Here we look at 19 crystals of the Cu3Au type. Their lattice parameter a and formation energy were calculated with AM05, using VASP 6.6.1, and are given in the table.

```json
[
  {"crystal": "MnNi3", "a (Å)": 3.50, "formation energy (eV/atom)": -0.0848},
  {"crystal": "GaNi3", "a (Å)": 3.52, "formation energy (eV/atom)": -0.3351},
  {"crystal": "TiNi3", "a (Å)": 3.55, "formation energy (eV/atom)": -0.4901},
  {"crystal": "Mn3Ge", "a (Å)": 3.59, "formation energy (eV/atom)": -0.0713},
  {"crystal": "ZrNi3", "a (Å)": 3.69, "formation energy (eV/atom)": -0.4470},
  {"crystal": "V3Zn", "a (Å)": 3.74, "formation energy (eV/atom)": 0.0663},
  {"crystal": "V3Pd", "a (Å)": 3.78, "formation energy (eV/atom)": 0.0132},
  {"crystal": "YNi3", "a (Å)": 3.79, "formation energy (eV/atom)": -0.2042},
  {"crystal": "AlIr3", "a (Å)": 3.81, "formation energy (eV/atom)": -0.3162},
  {"crystal": "CoPt3", "a (Å)": 3.82, "formation energy (eV/atom)": -0.0564},
  {"crystal": "V3Ag", "a (Å)": 3.82, "formation energy (eV/atom)": 0.3480},
  {"crystal": "MnPt3", "a (Å)": 3.86, "formation energy (eV/atom)": -0.3037},
  {"crystal": "AlPt3", "a (Å)": 3.86, "formation energy (eV/atom)": -0.7057},
  {"crystal": "ZnPt3", "a (Å)": 3.87, "formation energy (eV/atom)": -0.3189},
  {"crystal": "Ti3Mn", "a (Å)": 3.93, "formation energy (eV/atom)": 0.0996},
  {"crystal": "AgPt3", "a (Å)": 3.93, "formation energy (eV/atom)": 0.0322},
  {"crystal": "Ir3Pb", "a (Å)": 3.99, "formation energy (eV/atom)": 0.4661},
  {"crystal": "YPd3", "a (Å)": 4.06, "formation energy (eV/atom)": -0.8377},
  {"crystal": "YPb3", "a (Å)": 4.81, "formation energy (eV/atom)": -0.3388}
]
```

In this table we could not see any clear relation between the formation energy and the lattice parameter a. The lattice parameter a ranges from 3.50 Å for MnNi3 up to 4.81 Å for YPb3. GaNi3 and YPb3 have nearly the same formation energy (−0.3351 eV/atom and −0.3388 eV/atom), but their lattice parameters a are clearly different (3.52 Å and 4.81 Å). The 3 crystals that contain yttrium have a mean lattice parameter a of 4.22 Å, compared with 3.77 Å for the others.